### Computed minimum direct gap and formation energy for crystals that contain lead

We report here the minimum direct gap and formation energy of 8 crystals that contain lead, as calculated at the PBE level in CP2K.

```
crystal    structure  minimum direct gap (eV)  formation energy (eV/atom)
ZrAl2PbO6        R32                     2.79                       -2.52
La2TiPbO6        R-3                     2.22                       -2.74
LaNbPb2O6      Fm-3m                     1.62                       -2.06
CaPbO2          Pmma                     1.48                       -1.90
Cd3PbS4          R3m                     1.42                       -0.55
Pb2SeS          P3m1                     1.21                       -0.47
TaPb2AsS6       C2/m                     0.65                       -0.46
SnPb4S5         R-3m                     0.26                       -0.53
```

At -0.46 eV/atom, the formation energy of TaPb2AsS6 is the highest in the set. The lowest value, -2.74 eV/atom, belongs to La2TiPbO6. In general, the formation energy tends to be lower where the minimum direct gap is larger.

The comparison of ZrAl2PbO6 with La2TiPbO6 runs counter to this trend. Although ZrAl2PbO6 has the larger minimum direct gap of the two (2.79 eV against 2.22 eV), its formation energy is higher (-2.52 eV/atom against -2.74 eV/atom). Separating the table into the 4 crystals that contain sulfur and the others gives mean formation energies of -0.50 eV/atom and -2.31 eV/atom respectively. Calculations of this kind do not show whether all of these crystals can be made, and some of them exist only on paper.